### Computed values for crystals of space group P-6m2: volume per atom, elastic constant C12 and elastic constant C33

Using UPET 0.3.1 with PET-OMat-S, the volume per atom, elastic constant C12 and elastic constant C33 were calculated for 11 crystals of space group P-6m2, and the results are gathered in the table.

| crystal | volume per atom (Å³) | C12 (GPa) | C33 (GPa) |
|---|---|---|---|
| RuMo3Si4 | 14.5 | 128 | 354 |
| Ta2WCN2 | 10.9 | 189 | 664 |
| Cu4Te3Se | 19.9 | 82 | 85 |
| CuRu3 | 13.5 | 143 | 384 |
| Ta2CrCN2 | 10.3 | 141 | 684 |
| TiNb2CN2 | 10.9 | 154 | 688 |
| ZrVCo6Ge5 | 13.1 | 110 | 399 |
| Al6CoPt | 15.3 | 174 | 236 |
| TiNb3C2N2 | 10.8 | 168 | 508 |
| NiCu6Pt | 12.3 | 140 | 272 |
| Ti2VCo2Ge | 13.6 | 2745 | 299 |

The elastic constant C12 spans from 82 GPa for Cu4Te3Se up to 2745 GPa for Ti2VCo2Ge. We find no consistent pattern linking the volume per atom to the elastic constant C12 in this table. Compare CuRu3 (volume per atom 13.5 Å³, elastic constant C12 143 GPa) with Ti2VCo2Ge (volume per atom 13.6 Å³, elastic constant C12 2745 GPa): nearly equal in volume per atom, yet clearly apart in elastic constant C12.